# Density and mean nearest-neighbour distance of crystals that contain cobalt: Calculated Values

Calculated with PBEsol in VASP 6.6.1, the density and mean nearest-neighbour distance of 13 crystals that contain cobalt are collected in the table below.

| crystal | structure | density (g/cm³) | mean nearest-neighbour distance (Å) |
|---|---|---|---|
| CoPtMo2 | I4/mmm | 13.473 | 2.638 |
| TlFeCo2 | Heusler | 11.897 | 2.578 |
| Fe3Co3Ni3PdPt2 | Pm | 11.847 | 2.476 |
| Fe3CoPt | P4mm | 11.662 | 2.487 |
| MnCoOsSi | F-43m | 11.559 | 2.493 |
| MnCo3Ni3Pt | P-4m2 | 11.200 | 2.483 |
| CoCu | C2/m | 9.365 | 2.409 |
| YCo2B2 | I4/mmm | 6.643 | 2.157 |
| TiV3Co4Si4 | Pm | 6.379 | 2.322 |
| Al2CoNi | Pmc2_1 | 6.016 | 2.416 |
| Co2NiSi6 | C2/c | 5.057 | 2.297 |
| CoNiSi4 | Pmmn | 5.032 | 2.291 |
| Li2AlCoO4 | C2/m | 4.271 | 1.940 |

- Of all entries, CoPtMo2 reaches the highest density (13.473 g/cm³) and Li2AlCoO4 the lowest (4.271 g/cm³).
- The mean nearest-neighbour distance and the density mostly rise together across the table.
- Compare MnCoOsSi with Fe3Co3Ni3PdPt2: the mean nearest-neighbour distance is 2.493 Å against 2.476 Å, while the density is 11.559 g/cm³ against 11.847 g/cm³, so MnCoOsSi has the lower density despite the larger mean nearest-neighbour distance.
- For the rest of the table the mean density is 7.358 g/cm³, compared with 12.046 g/cm³ for the 4 crystals that contain platinum.